### On the volume per atom and density of crystals with the bcc structure

Below are volume per atom and density of 9 crystals with the bcc structure, all computed with RPBE using VASP.

```
crystal	volume per atom (Å³)	density (g/cm³)
Si	14.73	3.17
Al	17.21	2.60
Ti	17.75	4.48
Au	18.51	17.67
Ag	18.85	9.50
Te	29.18	7.26
Lu	31.13	9.33
Tl	33.71	10.07
Ca	44.73	1.49
```

The density spans from 1.49 g/cm³ for Ca to 17.67 g/cm³ for Au. Here the volume per atom and the density are not clearly related. Density is the mean atomic mass divided by the volume per atom. With the mass in u and the volume in Å³, multiplying by 1.6605 gives g/cm³. With almost equal volumes per atom of 18.51 Å³ and 18.85 Å³, Au and Ag still differ clearly in density: 17.67 g/cm³ against 9.50 g/cm³. With RPBE, volumes usually come out slightly larger than measured and densities slightly too low.